The table below lists the density of states near the Fermi level and surface energy of 11 films that contain lithium, calculated at the PBE level with VASP.

```
crystal	crystal structure	film	DOS within 0.2 eV of the Fermi level (states/eV per atom)	surface energy (J/m²)
LiSc2Pt(110)	Heusler	4.7 Å	1.3	1.14
LiSc2Ga2(100)	P4/mbm	6.9 Å	1.2	1.36
LiHfGa(11-20)	P-6m2	6.6 Å	1.2	1.39
Li2LuMg(110)	Heusler	5.0 Å	1.0	0.62
LiPt(11-20)	WC type	6.9 Å	0.5	1.45
Li9Al4(110)	P-1	8.7 Å	0.4	0.92
Li2AgSn(110)	Heusler	6.9 Å	0.4	0.62
LiIn2(0001)	CdI2 type	14.4 Å	0.4	0.54
LiTiO2(100)	I4_1/amd	10.2 Å	0.4	0.92
LiAg2Ge(110)	Heusler	4.5 Å	0.3	0.61
LiAgH3(11-20)	R3c	10.0 Å	0.1	0.23
```

In general, a higher surface energy goes along with a higher density of states near the Fermi level in this set. This trend does not hold for every pair, however. Of LiPt(11-20) and LiSc2Pt(110), LiPt(11-20) has the higher surface energy (1.45 J/m² against 1.14 J/m²), yet its density of states near the Fermi level (0.5 states/eV per atom) is lower than that of LiSc2Pt(110) (1.3 states/eV per atom). The surface energy ranges from 0.23 J/m² for LiAgH3(11-20) to 1.45 J/m² for LiPt(11-20).